### Worked example with crystals that contain gallium: volume per atom, isotopically pure lattice thermal conductivity at 300 K and band gap

Here we look at 12 crystals that contain gallium. For each one, the table gives the volume per atom, isotopically pure lattice thermal conductivity at 300 K and band gap as calculated with r2SCAN using the unnamed plane-wave code.

```
crystal             volume per atom (Å³)  lattice thermal conductivity at 300 K, single isotopes (W/(m K))  band gap (eV)
Ga6SbP5 (P3m1)                    21.571                                                             32.94           0.00
Ga4Sb3As (Amm2)                   27.309                                                             22.44           0.00
Ga3SbAsP (P3m1)                   23.855                                                             23.09           0.00
Ga5Sb2As3 (Imm2)                  25.066                                                             19.89           0.27
GaAlSb2 (Pmn2_1)                  29.153                                                             36.96           0.78
GaIn6P7 (R3m)                     24.979                                                             37.48           0.85
Ga2InN3 (Imm2)                    12.644                                                             89.37           1.06
GaIn3P4 (Pmm2)                    24.288                                                             41.65           1.18
Ga3As2P (I-4m2)                   21.880                                                             37.30           1.38
Al2Ga4As3P3 (P3m1)                21.546                                                             41.62           1.44
AlGa4P5 (I-4m2)                   20.320                                                             52.38           1.85
AlGa3P4 (Amm2)                    20.339                                                             53.70           1.87
```

As a general pattern, the band gap tends to be larger where the isotopically pure lattice thermal conductivity at 300 K is higher. Some crystals may not follow it. Exceptions do occur, such as Ga2InN3 compared with Al2Ga4As3P3. With 89.37 W/(m K) against 41.62 W/(m K), Ga2InN3 has the higher isotopically pure lattice thermal conductivity at 300 K, but its band gap (1.06 eV) is smaller than that of Al2Ga4As3P3 (1.44 eV). On average, the isotopically pure lattice thermal conductivity at 300 K is 27.06 W/(m K) for the 5 crystals that contain antimony and 50.50 W/(m K) for the remaining ones. The highest isotopically pure lattice thermal conductivity at 300 K belongs to Ga2InN3, at 89.37 W/(m K). At the other end sits Ga5Sb2As3, whose isotopically pure lattice thermal conductivity at 300 K of 19.89 W/(m K) is the lowest in the table.